Listed below are 11 crystals of two elements together with their density and volume per atom. These values were obtained from PBEsol+D3(BJ) calculations in GPAW. The values of mean atomic mass were taken from the formulas and are not outputs of the calculations.

| crystal | density (g/cm³) | mean atomic mass (u) | volume per atom (Å³) |
|---|---|---|---|
| MgO2 (R-3m) | 3.16 | 19 | 9.86 |
| Ti3Al (P-6m2) | 4.48 | 43 | 15.81 |
| CsI (CsCl type) | 5.04 | 130 | 42.78 |
| MoP (WC type) | 7.65 | 63 | 13.77 |
| FeGe2 (I4/mcm) | 8.30 | 67 | 13.41 |
| TiRh (CsCl type) | 8.90 | 75 | 14.07 |
| Ti3Pt (Pm-3n) | 9.47 | 85 | 14.84 |
| TiRh3 (Cu3Au type) | 11.04 | 89 | 13.41 |
| InPd (CsCl type) | 11.14 | 111 | 16.49 |
| PtMo3 (Cu3Au type) | 13.66 | 121 | 14.68 |
| Rh3Ir (Cu3Au type) | 15.54 | 125 | 13.38 |

The highest density in the table belongs to Rh3Ir (15.54 g/cm³). The lowest belongs to MgO2 (3.16 g/cm³). As a rule, though not without exceptions, the crystals with the higher density are also those with the higher mean atomic mass. One exception is Ti3Pt, compared with CsI. Although the density of Ti3Pt is higher (9.47 g/cm³ against 5.04 g/cm³), its mean atomic mass (85 u) is lower than that of CsI (130 u). The atoms of CsI take up more room than those of Ti3Pt, at 42.78 Å³ per atom compared with 14.84 Å³. This is why CsI is the less dense of the two even though its atoms are heavier. Averaged over the 3 crystals that contain rhodium, the density is 11.83 g/cm³. For the others, the average is 7.86 g/cm³.